## Table of phonon-limited hole mobility at 300 K, density, maximum zone-centre phonon frequency without LO shift and minimum optical phonon frequency for crystals that contain arsenic

The table lists the phonon-limited hole mobility at 300 K, density, maximum zone-centre phonon frequency without LO shift and minimum optical phonon frequency of 6 crystals that contain arsenic, calculated with r2SCAN in VASP 6.6.1. Mobilities combine HSE06 bands (VASP) with GGA electron–phonon couplings (Quantum ESPRESSO).

```
crystal	hole mobility at 300 K (cm²/(V s))	density (g/cm³)	max. phonon at Γ, no LO shift (cm⁻¹)	min. optical phonon at Γ (cm⁻¹)
Al3AsP2 (I-4m2)	150.6	2.8	449	116
Ga4AsP3 (P-43m)	308.9	4.5	359	102
Ga2AsP (R3m)	466.6	4.7	357	76
AlInAsP (R3m)	185.2	4.2	419	65
Ba2AuAs (Heusler)	110.4	7.1	103	57
AlGa2InAs4 (P-4m2)	329.4	5.0	373	54
```

With some exceptions, the crystals with higher densities are those with lower minimum optical phonon frequencies. Ga4AsP3 and AlInAsP run against this tendency. Although the density of Ga4AsP3 is higher, 4.5 g/cm³ as against 4.2 g/cm³, its minimum optical phonon frequency (102 cm⁻¹) is higher than that of AlInAsP (65 cm⁻¹). Of the crystals listed, Al3AsP2 has the highest minimum optical phonon frequency, 116 cm⁻¹, and AlGa2InAs4 has the lowest, 54 cm⁻¹.